Work function and maximum atomic spin moment of films with (110) faces that contain cobalt

The work function and maximum atomic spin moment of 15 films with (110) faces that contain cobalt were calculated with r2SCAN in the unnamed code, and the results are collected in the following table. The calculations were done on structures relaxed beforehand with a separate method, PBE.

```
crystal         crystal structure                     film  work function (eV)  max. spin moment of an atom (μB)
FeCo2Pt(110)                    –   8 Å, Pt at the surface                5.28                               3.0
CoPt(110)                  P4/mmm                    3.8 Å                5.16                               2.3
CoAu(110)                  P4/mmm                    5.9 Å                4.91                               2.1
FeCo(110)                       –  12 Å, Fe at the surface                4.89                               3.2
Fe2Co3Ru(110)                   –  12 Å, Ru at the surface                4.82                               3.1
FeCoPd2(110)                 Pmmm                    4.4 Å                4.72                               3.4
MnFe2Co3(110)                   –  12 Å, Mn at the surface                4.66                               3.7
Fe2CoPd(110)               P4/mmm                    7.8 Å                4.62                               3.2
Ga2Fe3Co5(110)                  –  10 Å, Ga at the surface                4.60                               3.0
Co(110)                       fcc                    7.5 Å                4.54                               2.1
FeCo3B2(110)                 Fmm2                    7.3 Å                4.48                               2.9
Co2Cu(110)                      –   8 Å, Cu at the surface                4.42                               1.9
Mn2CoSi(110)                F-43m                    4.0 Å                4.24                               3.9
Fe3CoB2(110)                 Fmm2                    7.2 Å                4.07                               2.8
Hf2Fe3Co5(110)                  –  10 Å, Hf at the surface                3.82                               3.1
```

If we compare the work function with the maximum atomic spin moment, no clear pattern emerges from these crystals. Of all the crystals in the table, Mn2CoSi(110) has the largest maximum atomic spin moment, 3.9 μB, and Co2Cu(110) the smallest, 1.9 μB. The 10 crystals that contain iron have a mean maximum atomic spin moment of 3.1 μB, while the others average 2.5 μB.